Calculated values only: substitution energy and distance to the site's neighbours of 11 point defects in crystals that contain selenium, obtained with the unnamed plane-wave code at the r2SCAN+rVV10 level.

```
crystal     crystal structure                             defect  substitution energy (eV)  mean distance to neighbours (Å)
Ga3Se2S                  P3m1         As-doped, cell of 36 atoms                      1.74                           2.3790
MnGa2Se4                  I-4         Cr-doped, cell of 35 atoms                      1.15                           2.5057
Bi2SeO2                I4/mmm         Fe-doped, cell of 25 atoms                      0.81                           1.9800
PtSe2               CdI2 type         Ru-doped, cell of 27 atoms                      0.53                           2.4813
WMo2Te4Se2              P-6m2          P-doped, cell of 36 atoms                      0.51                           2.3683
Hf2SnSe3S3               P3m1         In-doped, cell of 36 atoms                      0.46                           2.6203
Mo3Se4                    R-3          W-doped, cell of 28 atoms                      0.45                           2.6415
InCuSe2                 I-42d         Cd-doped, cell of 32 atoms                      0.30                           2.6276
AlGa7Se5S3               P3m1         In-doped, cell of 48 atoms                      0.11                           2.5435
GeBiSb3Se7               P3m1         Sn-doped, cell of 48 atoms                     -0.15                           2.8968
Mo2TeSe2S                   –  Ta-doped, sheet, cell of 36 atoms                     -0.57                           2.6690
```

Broadly, where the distance to the site's neighbours is larger, the substitution energy is lower. Cr-doped MnGa2Se4 and P-doped WMo2Te4Se2 go against this: Cr-doped MnGa2Se4 has the larger distance to the site's neighbours (2.5057 Å against 2.3683 Å), yet its substitution energy is higher, 1.15 eV against 0.51 eV.

With distances to the site's neighbours of 2.6415 Å and 2.6690 Å, W-doped Mo3Se4 and Ta-doped Mo2TeSe2S are close, but their substitution energies of 0.45 eV and -0.57 eV are not. The substitution energy ranges from -0.57 eV for Ta-doped Mo2TeSe2S to 1.74 eV for As-doped Ga3Se2S. Splitting the table, the 3 crystals that contain gallium give a mean substitution energy of 1.00 eV, and the remaining ones 0.29 eV.

All defects here are neutral, and energies refer to atoms exchanged with the pure elements.